## Single layers, calculated minimum direct gap, electron affinity and ionisation energy

The table below gives the minimum direct gap, electron affinity and ionisation energy of 8 single layers, which I calculated with PBE0@PBE in GPAW 26.7.0. Structural relaxation was done separately, with PBE+D3(BJ), before these runs.

| crystal | minimum direct gap (eV) | electron affinity (eV) | ionisation energy (eV) |
|---|---|---|---|
| MgCl2 | 8.19 | 1.4 | 9.603 |
| Bi2TeSe2 | 2.54 | 4.3 | 6.563 |
| ZrS2 | 3.52 | 4.5 | 7.275 |
| GeP | 3.13 | 3.3 | 6.281 |
| HfSe2 | 3.11 | 4.3 | 6.291 |
| LiIO4 | 5.79 | 4.8 | 10.212 |
| HfS2 | 3.84 | 4.4 | 7.239 |
| LiBiCl4 | 4.86 | 3.9 | 8.498 |

I find the largest value of minimum direct gap for MgCl2, 8.19 eV, and the smallest for Bi2TeSe2, 2.54 eV. As a rule, a higher ionisation energy goes with a larger minimum direct gap in this table, with some exceptions. Bi2TeSe2 and GeP go against this: Bi2TeSe2 has the higher ionisation energy of the two (6.563 eV against 6.281 eV), yet its minimum direct gap is smaller (2.54 eV against 3.13 eV).